The following table covers 7 crystals of three elements and gives their maximum atomic spin moments as calculated with PBEsol in GPAW 26.7.0 with local orbitals. The crystal structures come from an earlier relaxation with PBE. The mean atomic mass does not come from the calculations. It follows directly from the formula.

```
crystal    structure  max. spin moment of an atom (μB)  mean atomic mass (u)
MoSnO4          Cmmm                             1.334                  46.4
Fe3Au3O8         R32                             2.436                  63.3
Mn2FeCo         P4mm                             2.523                  56.2
Fe2Co3Pt3      P-4m2                             2.926                 109.2
Ga2FeSe4       I-42m                             3.077                  73.0
Fe4S3O3          R32                             3.228                  36.8
MnGa2Se4       I-42m                             4.116                  72.9
```

Across the table, the maximum atomic spin moment and the mean atomic mass vary without a clear connection. Crystals that contain oxygen, 3 in all, average 2.333 μB in maximum atomic spin moment, against 3.160 μB for the remainder. MnGa2Se4 tops the table in maximum atomic spin moment with 4.116 μB. MoSnO4 sits at the bottom with 1.334 μB.